### A survey of crystals of four elements by calculated formation energy and volume per atom

Calculations with PBE+U in VASP 6.6.1 supply the formation energy and volume per atom of the 12 crystals of four elements gathered in the following table. As for the mean atomic mass, it follows from the formula and involves no calculation.

| crystal | formation energy (eV/atom) | volume per atom (Å³) | mean atomic mass (u) |
|---|---|---|---|
| TlFeSn2O6 (P4mm) | -1.510 | 14.92 | 59.36 |
| RbBaVO3 (Cmce) | -2.455 | 19.49 | 53.62 |
| MnCd2B2O6 (P-1) | -2.208 | 12.27 | 36.12 |
| AlIn2Fe3O9 (Cmcm) | -2.027 | 11.53 | 37.88 |
| Ca2FeNiO5 (Ima2) | -2.237 | 12.42 | 30.52 |
| EuScNi4B4 (P4mm) | -0.260 | 12.00 | 47.49 |
| NiSnC2O6 (R-3) | -1.687 | 11.68 | 29.74 |
| Cs3RbCr2O5 (Cm) | -1.739 | 29.64 | 60.74 |
| KSrFeO3 (Cmce) | -2.233 | 16.91 | 38.43 |
| VCrFeO4 (Imma) | -2.221 | 11.28 | 31.83 |
| Li2VMnF10 (P-1) | -2.928 | 14.79 | 22.12 |
| Cs3TmFe2O6 (Pnnm) | -2.012 | 21.27 | 64.61 |

At the top of the range in volume per atom stands Cs3RbCr2O5 with 29.64 Å³, while VCrFeO4, with 11.28 Å³, sits at the bottom. In general, a larger volume per atom goes together with a higher mean atomic mass, though not in every case. One exception is Li2VMnF10: its volume per atom is larger than that of AlIn2Fe3O9 (14.79 Å³ against 11.53 Å³), yet its mean atomic mass, 22.12 u, is lower than that of AlIn2Fe3O9, 37.88 u. For TlFeSn2O6 and Li2VMnF10, the volume per atom is close (14.92 Å³ and 14.79 Å³), whereas the mean atomic mass is not (59.36 u and 22.12 u). Among the 3 crystals that contain nickel, the mean volume per atom is 12.03 Å³, compared with 16.90 Å³ for the remaining ones.